# Values of density, mean nearest-neighbour distance and formation energy in a set of crystals that contain tellurium

For 11 crystals that contain tellurium, the density, mean nearest-neighbour distance and formation energy were calculated with MACE-MPA-0+D3(BJ) using MACE, and the results are collected below.

| crystal | structure | density (g/cm³) | mean nearest-neighbour distance (Å) | formation energy (eV/atom) |
|---|---|---|---|---|
| Al2TeO6 | Cmmm | 5.2 | 1.8807 | -2.331 |
| BeCdTeSe | P3m1 | 5.5 | 2.4593 | -0.271 |
| Ga5In3TeSe7 | Cm | 5.2 | 2.5207 | -0.520 |
| Ga3InTe2SeS | Cm | 5.1 | 2.5263 | -0.421 |
| Zn4Cd4Te7S | Cm | 5.6 | 2.6309 | -0.384 |
| In2TeSe | Cm | 5.5 | 2.7219 | -0.379 |
| AlAgTe2 | P3m1 | 6.1 | 2.7368 | -0.192 |
| Sb3AsTe5Se | Cm | 6.6 | 2.8147 | -0.066 |
| Ca4TeSe3 | Cm | 2.9 | 2.8628 | -1.661 |
| Bi2Te2S | Cm | 7.7 | 2.8655 | -0.236 |
| Sb2Te3 | R-3m | 6.6 | 3.0374 | -0.144 |

Ca4TeSe3 sits at the bottom of the density range with 2.9 g/cm³, and Bi2Te2S at the top with 7.7 g/cm³. In most cases, the higher the formation energy, the higher the density.

Exceptions exist. One is BeCdTeSe, whose formation energy of -0.271 eV/atom is higher than the -0.384 eV/atom of Zn4Cd4Te7S, while its density of 5.5 g/cm³ is lower than the 5.6 g/cm³ of Zn4Cd4Te7S. The 6 crystals that contain selenium have a mean density of 5.1 g/cm³, the others one of 6.2 g/cm³.